### Crystals of space group P4_2/mnm that contain tantalum and their calculated mean nearest-neighbour distance and density

This table gives the mean nearest-neighbour distance and density of 6 crystals of space group P4_2/mnm that contain tantalum, as obtained from SevenNet-l3i5 calculations carried out in SevenNet 0.13.0. The mean atomic mass is given for reference. It depends only on the formula and was not computed.

\begin{tabular}{lrrr}
\hline
crystal & mean nearest-neighbour distance (Å) & mean atomic mass (u) & density (g/cm³) \\
\hline
MgTa2O6 & 2.01 & 54 & 7.566 \\
Ta2CuO6 & 2.01 & 58 & 8.201 \\
Ta2ZnO6 & 2.01 & 58 & 8.128 \\
Ta2CdO6 & 2.03 & 63 & 8.211 \\
TaO2 & 2.02 & 71 & 9.812 \\
Ta & 2.74 & 181 & 16.058 \\
\hline
\end{tabular}

Looking down the table, one sees that the mean atomic mass mostly follows the mean nearest-neighbour distance: crystals with a larger mean nearest-neighbour distance usually have a higher mean atomic mass. A comparison of Ta2CdO6 with TaO2 runs against this tendency: Ta2CdO6 has a larger mean nearest-neighbour distance (2.03 Å against 2.02 Å), and yet its mean atomic mass, 63 u, is lower than the 71 u of TaO2.